### Computed maximum atomic spin moment, density of states near the Fermi level and change in volume per atom across manganese-doped crystals

For this table we calculated the maximum atomic spin moment, density of states near the Fermi level and change in volume per atom of 15 manganese-doped crystals, using PBEsol as implemented in VASP.

```
crystal	crystal structure	defect	max. spin moment of an atom (μB)	DOS within 0.4 eV of the Fermi level (states/eV per atom)	change in volume (%)
MgNiH2	P4/mmm	Mn-doped, +1% biaxial strain in the (001) plane, cell of 32 atoms	3.39	0.186	-1.9
SrCuP	P6_3/mmc	Mn-doped, cell of 24 atoms	3.25	0.261	0.9
SrCu2Sb2	Cmme	Mn-doped, cell of 30 atoms	3.44	0.265	0.5
Mg2ZnAuSn2	R3m	Mn-doped, cell of 24 atoms	3.84	0.290	-1.3
ZrTa2C3	P-3m1	Mn-doped, cell of 24 atoms	2.47	0.346	-2.3
Al2Cu	antifluorite	Mn-doped, cell of 24 atoms	1.66	0.374	0.6
TiH2	fluorite	Mn-doped, cell of 24 atoms	2.32	0.406	-2.4
TiN	rock salt	Mn-doped, cell of 32 atoms	2.99	0.451	-0.3
W2B	I4/mcm	Mn-doped, cell of 24 atoms	1.50	0.548	-1.5
NiTe2	CdI2 type	Mn-doped, cell of 27 atoms	2.59	0.556	1.1
TlNi2S2	I4/mmm	Mn-doped, cell of 25 atoms	1.83	0.876	0.5
Fe	bcc	Mn-doped, cell of 32 atoms	2.26	0.957	-0.1
Fe2As	P4/nmm	Mn-doped, cell of 24 atoms	2.14	1.011	0.2
Co	fcc	Mn-doped, cell of 27 atoms	2.79	1.184	0.8
TaCo4Mo	F-43m	Mn-doped, cell of 24 atoms	1.96	1.537	-1.6
```

Among the crystals in the table, Mn-doped NiTe2 has the largest change in volume per atom at 1.1 %, and Mn-doped TiH2 has the smallest at -2.4 %. For these crystals, change in volume per atom and density of states near the Fermi level vary largely independently of each other. The 3 crystals that contain copper have a mean change in volume per atom of 0.7 %. The others average -0.7 %.